Here are the calculated transverse speed of sound and band gap of 10 crystals that contain magnesium. Method: PW91, run in SIESTA.

| crystal | structure | transverse speed of sound (km/s) | band gap (eV) |
|---|---|---|---|
| MgHg2N2 | P-3m1 | 1.902 | 0.00 |
| Li2MgPb | P6_3/mmc | 2.157 | 0.00 |
| MgAg | CsCl type | 2.270 | 0.00 |
| MgTe | rock salt | 2.568 | 0.43 |
| KMgAs | P4/nmm | 2.575 | 1.15 |
| Mg2SeS | R3m | 2.590 | 2.65 |
| MgSe | rock salt | 3.266 | 1.83 |
| MgSnN2 | R3m | 3.314 | 0.00 |
| MgSiN2 | I-42d | 5.551 | 3.47 |
| MgO | rock salt | 5.911 | 4.28 |

A larger band gap tends to go with a higher transverse speed of sound. KMgAs is an exception. Its band gap is larger than that of MgSnN2 (1.15 eV against 0.00 eV), but its transverse speed of sound is lower (2.575 km/s against 3.314 km/s).

PW91 usually gives band gaps smaller than those measured.